Table: degree of spin polarisation near the Fermi level, density of states near the Fermi level and maximum atomic spin moment of crystals of space group P-3m1

This table covers 7 crystals of space group P-3m1. It shows degree of spin polarisation near the Fermi level, density of states near the Fermi level and maximum atomic spin moment. These were computed with LDA, using GPAW. The structures used here come from an earlier relaxation with rVV10. The mean atomic mass does not depend on the method. It follows from the formula.

| crystal | mean atomic mass (u) | degree of spin polarisation (%) | DOS within 0.2 eV of the Fermi level (states/eV per atom) | max. spin moment of an atom (μB) |
|---|---|---|---|---|
| TiVS4 | 37.8 | 12.0 | 0.44 | 0.72 |
| Ga2CoS4 | 46.7 | 97.2 | 0.25 | 0.84 |
| HfVS4 | 59.6 | 87.8 | 0.35 | 1.06 |
| ZrVS4 | 45.1 | 85.5 | 0.38 | 1.08 |
| VSnS4 | 49.6 | 89.5 | 0.42 | 1.08 |
| V2Ge2Te5 | 98.3 | 95.9 | 0.91 | 1.97 |
| MnGa2S4 | 46.1 | 32.1 | 0.27 | 4.04 |

The highest degree of spin polarisation near the Fermi level in the table belongs to Ga2CoS4. The lowest belongs to TiVS4. Mean atomic mass and degree of spin polarisation near the Fermi level tend to go together. Where the mean atomic mass is higher, the degree of spin polarisation near the Fermi level is usually higher too. The tendency does not hold for HfVS4 and Ga2CoS4. The mean atomic mass is 59.6 u for HfVS4 and 46.7 u for Ga2CoS4. The degree of spin polarisation near the Fermi level is 87.8 % for HfVS4 and 97.2 % for Ga2CoS4, so lower for HfVS4. Consider TiVS4 12.0 %, ZrVS4 85.5 %, HfVS4 87.8 %. Here the degree of spin polarisation near the Fermi level increases with each step down the group.